Table entries give the formation energies for 11 crystals that contain nitrogen. These values come from PBE calculations carried out in GPAW. The mean atomic mass is not a calculated result. It follows directly from the chemical formula.

\begin{tabular}{lrrr}
\hline
crystal & structure & mean atomic mass (u) & formation energy (eV/atom) \\
\hline
Zr3HfN4 & Pm-3m & 63.5 & -1.74 \\
Al3Cu3N2F6 & P-4m2 & 29.5 & -1.61 \\
Ta2Nb3N5 & C2 & 71.1 & -1.16 \\
Nb2VN3 & Pmn2\_1 & 46.5 & -1.12 \\
TaNb4CN4 & P3m1 & 62.1 & -0.99 \\
ZnAl6SnN8 & Pm & 28.6 & -0.96 \\
Ta3Nb3PN5 & C2 & 76.9 & -0.93 \\
ZrSiGeN4 & Pm & 35.4 & -0.69 \\
Ti4Mo2BN & P-3m1 & 51.0 & -0.41 \\
Zn2SiSnN4 & Pc & 41.7 & -0.28 \\
RuMoN2 & P3m1 & 56.3 & 0.13 \\
\hline
\end{tabular}

No clear trend connects the mean atomic mass with the formation energy here. The formation energy ranges from −1.74 eV/atom for Zr3HfN4 to 0.13 eV/atom for RuMoN2.